## Calculated density and mean nearest-neighbour distance of crystals of three elements

The following table gives calculated values for the density and mean nearest-neighbour distance of 17 crystals of three elements. The calculations were carried out in UPET with PET-MAD-S 1.6. Unlike the other columns, the mean atomic mass does not come from the calculations but from the formula of each crystal.

| crystal | structure | mean atomic mass (u) | density (g/cm³) | mean nearest-neighbour distance (Å) |
|---|---|---|---|---|
| NbWC2 | R-3m | 75.19 | 11.5 | 2.2005 |
| Pt4Si3Sn3 | P-6m2 | 122.07 | 10.7 | 2.6019 |
| Ta3Si5Ge | C2 | 83.99 | 9.6 | 2.5635 |
| NiPdGe2 | Pmc2_1 | 77.59 | 8.8 | 2.3972 |
| Al2CuPt | P-3m1 | 78.15 | 8.0 | 2.5490 |
| PtSn3P2 | P1 | 102.19 | 7.4 | 2.5219 |
| K3W4O12 | Im-3m | 54.98 | 7.3 | 2.0727 |
| GaAuTe2 | P3m1 | 130.47 | 7.0 | 2.6611 |
| Co2NiSi6 | P-3m1 | 38.34 | 5.1 | 2.2788 |
| AlGa4As5 | I-4 | 68.05 | 4.9 | 2.4552 |
| Ba3Al2Sn2 | Immm | 100.48 | 4.6 | 3.0900 |
| Al4CuRu | R-3m | 45.42 | 4.6 | 2.5072 |
| NaNbO3 | Amm2 | 32.78 | 4.4 | 2.0128 |
| YAl3N4 | P3m1 | 28.23 | 3.8 | 1.9248 |
| Al7GaN8 | Pmm2 | 23.17 | 3.6 | 1.8946 |
| Li8TeO3 | Pm-3m | 19.26 | 2.8 | 2.1985 |
| KNa3F4 | Pm-3m | 23.01 | 2.7 | 2.4312 |

There is a general tendency for the mean nearest-neighbour distance to be larger where the mean atomic mass is higher. The trend does not hold for K3W4O12 and KNa3F4. Although the mean atomic mass of K3W4O12 is higher (54.98 u compared with 23.01 u), its mean nearest-neighbour distance of 2.0727 Å is smaller than the 2.4312 Å of KNa3F4. The crystals Al7GaN8 and KNa3F4 agree closely in mean atomic mass (23.17 u against 23.01 u) but differ markedly in mean nearest-neighbour distance (1.8946 Å against 2.4312 Å).